**Table of density and mean nearest-neighbour distance for crystals that contain titanium**

This table contains calculated values of density and mean nearest-neighbour distance for 11 crystals that contain titanium. The calculations used SevenNet-0 and were carried out in SevenNet.

```
crystal             density (g/cm³)  mean nearest-neighbour distance (Å)
ZrHf2TiSe8 (I-42m)             6.70                                2.618
TiPbSe3 (P4mm)                 5.75                                2.549
ScTiBi2O6 (R3)                 7.50                                2.090
CaTi2PbSO5 (Amm2)              4.98                                2.032
HfTiMo2O8 (P2/m)               6.34                                2.022
HfTiSn2O6 (Pmm2)               6.62                                2.011
KScTi2O6 (Pmm2)                3.52                                1.964
HfTi2VO8 (Cmmm)                5.61                                1.964
TiGeO4 (P-42_1m)               4.97                                1.922
TiSi5N8 (Pm)                   3.19                                1.753
TiSi3O8 (P-4)                  1.97                                1.643
```

Of all entries, ScTiBi2O6 has the highest density, 7.50 g/cm³, and TiSi3O8 the lowest, 1.97 g/cm³. The data show a tendency for a larger mean nearest-neighbour distance to go with a higher density. TiPbSe3 and HfTiSn2O6 deviate from this tendency. TiPbSe3 has the larger mean nearest-neighbour distance of the two (2.549 Å against 2.011 Å), yet its density is lower than that of HfTiSn2O6 (5.75 g/cm³ against 6.62 g/cm³).